Each row of the table below is one of 8 films with (11-20) faces. The columns give the surface energy, band gap and work function, which we calculated with LDA in VASP.

```
crystal,crystal structure,film,surface energy (J/m²),band gap (eV),work function (eV)
MnBi(11-20),NiAs type,6.2 Å,1.1,0.0,4.400
HfTiC2(11-20),R-3m,7.8 Å,4.0,0.0,4.127
Ag2F(11-20),CdI2 type,4.3 Å,1.1,0.0,4.759
AgAu2Sn(11-20),P-6m2,4.2 Å,0.9,0.0,4.655
Si3Ge2C(11-20),P3m1,7.2 Å,0.8,0.0,4.892
SnPbSb2(11-20),R3m,8.3 Å,0.4,0.0,4.100
TaNbC2(11-20),R-3m,4.7 Å,3.8,0.0,4.387
CoAg(11-20),WC type,6.6 Å,1.4,0.0,4.704
```

Sorting the crystals by surface energy did not put the work function in any clear order.